For 16 point defects in crystals that contain silicon, we calculated the maximum shift of a host atom and outward shift of the neighbours with MACE-MPA-0 in MACE, and the results are collected in the table below.

```
crystal	crystal structure	defect	max. shift of a host atom (Å)	mean outward shift of neighbours (Å)
CoNi2Si6	P-3m1	Co-on-Si antisite (next to 4 Ni), cell of 36 atoms	0.2	0.13
TaWSi4	C2/m	Si-on-W antisite, cell of 36 atoms	0.1	0.06
SiGeSn2O8	C2/m	Si-on-Sn antisite, cell of 36 atoms	0.2	-0.20
CoNiSi4	R-3m	Ni-on-Si antisite (4-fold site), cell of 24 atoms	0.1	0.08
Mn2RuSi	F-43m	Mn vacancy (next to 4 Mn and 4 Si), cell of 31 atoms	0.1	-0.10
ScVSi2	Pmn2_1	V-on-Si antisite (next to 4 Sc, 2 Si and 3 V), cell of 32 atoms	0.2	0.02
SiGe15	P3m1	Ge vacancy (site 10 of 15), cell of 47 atoms	0.4	-0.35
Si5GeN8	R-3m	Si vacancy (4-fold site), cell of 27 atoms	0.2	0.13
Si3Ge2	C2/m	Ge vacancy (next to 1 Ge and 3 Si), cell of 29 atoms	0.4	-0.28
Zn2SiO4	I-42d	Zn-on-Si antisite, cell of 28 atoms	0.3	0.26
Si3N4	Fd-3m	N vacancy, cell of 27 atoms	0.1	0.05
Si2Ge	Cm	Si vacancy (site 2 of 8), cell of 23 atoms	0.8	0.19
SiGe	Cm	Ge vacancy (site 2 of 4), cell of 31 atoms	0.5	-0.21
SiC	R3m	Si-on-C antisite (site 3 of 5), cell of 40 atoms	0.3	0.25
Si5GeSn2	R3m	Sn-on-Ge antisite, cell of 32 atoms	0.1	0.12
Ni2SiO4	spinel	Si-on-Ni antisite, cell of 28 atoms	0.2	-0.18
```

The maximum shift of a host atom and the outward shift of the neighbours do not appear to be related in any systematic way here. Among the crystals listed, the largest outward shift of the neighbours is found for the Zn-on-Si antisite in Zn2SiO4, at 0.26 Å, while the Ge vacancy in SiGe15 has the smallest, at -0.35 Å.